For 12 crystals of two elements, the minimum direct gap, volume per atom and maximum zone-centre phonon frequency without LO shift below were calculated with PBE using VASP 6.6.1.

<table>
<tr><th>crystal</th><th>structure</th><th>minimum direct gap (eV)</th><th>volume per atom (Å³)</th><th>max. phonon at Γ, no LO shift (cm⁻¹)</th></tr>
<tr><td>ZnO</td><td>P6_422</td><td>0.68</td><td>11.1</td><td>536.31</td></tr>
<tr><td>In2O3</td><td>R3m</td><td>0.75</td><td>14.0</td><td>571.42</td></tr>
<tr><td>Cs3Sb</td><td>Fm-3m</td><td>0.97</td><td>51.1</td><td>64.93</td></tr>
<tr><td>K2O</td><td>antifluorite</td><td>2.14</td><td>22.7</td><td>186.94</td></tr>
<tr><td>NaO</td><td>P-62m</td><td>2.19</td><td>12.8</td><td>827.93</td></tr>
<tr><td>TlBr</td><td>zinc blende</td><td>3.07</td><td>52.7</td><td>70.02</td></tr>
<tr><td>ScF3</td><td>Fm-3m</td><td>3.73</td><td>9.6</td><td>426.68</td></tr>
<tr><td>MgH2</td><td>Pbcn</td><td>3.81</td><td>10.0</td><td>1456.56</td></tr>
<tr><td>SrH2</td><td>Pnma</td><td>3.84</td><td>14.9</td><td>1037.98</td></tr>
<tr><td>SnF2</td><td>P4_12_12</td><td>3.87</td><td>19.4</td><td>407.58</td></tr>
<tr><td>CO2</td><td>P6_222</td><td>6.14</td><td>8.3</td><td>1203.87</td></tr>
<tr><td>CaF2</td><td>Pnma</td><td>7.44</td><td>12.9</td><td>405.35</td></tr>
</table>

The volume per atom mostly falls as the maximum zone-centre phonon frequency without LO shift rises, being smaller in crystals whose maximum zone-centre phonon frequency without LO shift is higher. The tendency fails for SrH2 compared with ScF3: maximum zone-centre phonon frequency without LO shift 1037.98 cm⁻¹ against 426.68 cm⁻¹, yet volume per atom 14.9 Å³ against 9.6 Å³, so its volume per atom is larger despite its higher maximum zone-centre phonon frequency without LO shift. Of these crystals, MgH2 has the highest maximum zone-centre phonon frequency without LO shift, at 1456.56 cm⁻¹, and Cs3Sb the lowest maximum zone-centre phonon frequency without LO shift, at 64.93 cm⁻¹.